Below are density, elastic constant C11 and elastic constant C12 of 14 crystals of space group P3m1. None of the values is measured. They were computed in SevenNet 0.13.0 with SevenNet-0.

```
crystal,density (g/cm³),C11 (GPa),C12 (GPa)
MnCo2Ni,9.1,337.2,192
TiNbWN3,9.8,419.0,270
MgZn5Cd2S8,3.9,94.2,48
Cd7HgTe2S6,5.2,60.9,37
RbTlSnF6,5.3,37.0,20
AlCoAg,7.6,185.6,122
MgHgTeSe,5.5,47.4,32
Fe8W3Mo,12.5,423.4,231
AlGaBAs3,4.6,108.4,48
MgZn2SeS2,3.7,94.2,47
Fe8ReW3,13.6,397.9,208
InBP2,4.4,90.8,52
AlGa2AsP2,3.9,116.5,53
Mg7HgTe2S6,3.2,68.2,38
```

The highest elastic constant C11 belongs to Fe8W3Mo, at 423.4 GPa. The lowest belongs to RbTlSnF6, at 37.0 GPa. Sorting by elastic constant C11 roughly sorts by elastic constant C12 too. The crystals with a higher elastic constant C11 mostly show a higher elastic constant C12. MgZn5Cd2S8 goes against this trend. Its elastic constant C11 is higher than that of InBP2, 94.2 GPa against 90.8 GPa. Yet its elastic constant C12 is lower, 48 GPa against 52 GPa. Mean elastic constant C11: 413.4 GPa for the 3 crystals that contain tungsten, 112.8 GPa for all others.